Calculations with MACE-MPA-0, carried out in MACE, provide the transverse speed of sound, elastic constant C13 and elastic constant C11 of the 16 crystals that contain oxygen listed below.

| crystal | structure | transverse speed of sound (km/s) | C13 (GPa) | C11 (GPa) |
|---|---|---|---|---|
| Na2TaNbO6 | P4/m | 4.2 | 64.8 | 213 |
| Sr2TiSnO6 | P4/mmm | 4.1 | 86.4 | 281 |
| Ga3InO6 | R3 | 3.4 | 105.6 | 314 |
| Li2TiWO6 | R3 | 3.4 | 58.1 | 195 |
| ScAlBi2O6 | P4/mmm | 3.3 | 100.7 | 283 |
| Ba2HfRuO6 | P4/mmm | 3.3 | 109.4 | 273 |
| Sr2VBiO6 | P4/mmm | 3.2 | 64.5 | 244 |
| LaLuAl2O6 | P-3m1 | 3.1 | 136.3 | 182 |
| CuScO2 | P6_3/mmc | 3.0 | 95.7 | 212 |
| KCeTiO4 | P4/nmm | 3.0 | 60.8 | 160 |
| LiTa2AgO6 | R3 | 2.8 | 68.9 | 209 |
| Mg2ZnCdO4 | P-4m2 | 2.8 | 92.3 | 170 |
| PbTiO3 | P4mm | 2.4 | 44.1 | 164 |
| ScSb5O12 | R-3m | 2.4 | 63.6 | 178 |
| Ba3CaN2O | P4/mmm | 2.2 | 37.8 | 74 |
| CoBiSO2 | P4mm | 1.9 | 34.6 | 115 |

As a rule, though not without exceptions, the crystals with the higher elastic constant C11 are also those with the higher transverse speed of sound. The tendency is not followed by ScAlBi2O6 and Na2TaNbO6. Here ScAlBi2O6 has the higher elastic constant C11, 283 GPa compared with 213 GPa, while its transverse speed of sound of 3.3 km/s is lower than the value of 4.2 km/s for Na2TaNbO6. Another case of this kind is found in Sr2VBiO6 and Li2TiWO6. The elastic constant C11 of Sr2VBiO6, 244 GPa, is higher than that of Li2TiWO6, 195 GPa. Nevertheless, the transverse speed of sound of Sr2VBiO6 (3.2 km/s) is lower than that of Li2TiWO6 (3.4 km/s). The transverse speed of sound ranges from 1.9 km/s for CoBiSO2 to 4.2 km/s for Na2TaNbO6. The elastic constant C11 is nearly the same for Na2TaNbO6 and CuScO2 (213 GPa and 212 GPa), but their transverse speeds of sound differ clearly, at 4.2 km/s and 3.0 km/s.